Values of longitudinal speed of sound, Poisson's ratio, volume per atom and elastic constant C33 in crystals that contain selenium

Below are 14 crystals that contain selenium with their longitudinal speed of sound, Poisson's ratio, volume per atom and elastic constant C33, each calculated with Stillinger-Weber using LAMMPS.

```
crystal              longitudinal speed of sound (km/s)  Poisson's ratio  volume per atom (Å³)  C33 (GPa)
Zn4TeSeS2 (P3m1)                                   5.49             0.33                22.915     131.64
Zn2TeSe (I-42d)                                    4.63             0.31                25.603     109.49
ZnCd5Se3S3 (P3m1)                                  4.58             0.27                25.209     116.20
Zn2CdHgSe2S2 (P3m1)                                4.41             0.30                23.916     122.64
Zn6CdTe5Se2 (R3m)                                  4.05             0.32                27.384     100.45
Cd2HgSe2S (I-4m2)                                  3.85             0.28                26.859      86.97
ZnCd2HgSe4 (P-4m2)                                 3.81             0.29                26.471      82.97
Hg3SeS2 (I-4m2)                                    3.41             0.34                26.087      84.11
Hg2SeS (P-4m2)                                     3.31             0.34                26.583      80.33
Cd2Hg6Te6SeS (R3m)                                 3.02             0.33                31.820      72.84
Hg6Te3SeS2 (P31m)                                  2.96             0.35                29.625      79.14
Hg6Te2Se3S (P3m1)                                  2.96             0.35                29.312      78.87
Hg3TeSe2 (P6_3mc)                                  2.91             0.34                29.919      75.50
Hg4Te3Se (P3m1)                                    2.82             0.35                32.244      68.98
```

The table shows a tendency for the elastic constant C33 to be lower when the volume per atom is larger. One exception involves Zn6CdTe5Se2 and ZnCd2HgSe4. The volume per atom of Zn6CdTe5Se2 (27.384 Å³) exceeds that of ZnCd2HgSe4 (26.471 Å³), while its elastic constant C33 (100.45 GPa) is higher than that of ZnCd2HgSe4 (82.97 GPa). Among the crystals that contain zinc, 6 in number, the volume per atom averages 25.250 Å³. Among the rest it averages 29.056 Å³. At 32.244 Å³, the volume per atom of Hg4Te3Se is the largest in the table. The smallest volume per atom belongs to Zn4TeSeS2, with 22.915 Å³.